The rows hold 6 elemental crystals. Their entropy at 298 K, maximum zone-centre phonon frequency without LO shift and basal-plane thermal expansion coefficient at 300 K are calculated values, obtained with r2SCAN in VASP.

| crystal | structure | entropy at 298 K (J/(K·mol of atoms)) | max. phonon at Γ, no LO shift (cm⁻¹) | basal-plane thermal expansion coefficient at 300 K (×10⁻⁶/K) |
|---|---|---|---|---|
| Ru | hcp | 28.02 | 260.04 | 5 |
| Rh | P6_3/mmc | 32.39 | 244.79 | 8 |
| Rh | R-3m | 32.56 | 229.40 | 8 |
| Ir | R-3m | 36.71 | 191.29 | 6 |
| Ir | hcp | 37.85 | 198.97 | 7 |
| Te | P3_121 | 50.63 | 142.26 | 48 |

Where the entropy at 298 K is higher, the maximum zone-centre phonon frequency without LO shift is mostly lower. Ir (hcp) and Ir (R-3m) go against this. Ir (hcp) has the higher entropy at 298 K (37.85 J/(K·mol of atoms) against 36.71 J/(K·mol of atoms)) but the higher maximum zone-centre phonon frequency without LO shift (198.97 cm⁻¹ against 191.29 cm⁻¹). The highest maximum zone-centre phonon frequency without LO shift belongs to Ru (260.04 cm⁻¹), and the lowest maximum zone-centre phonon frequency without LO shift to Te (142.26 cm⁻¹).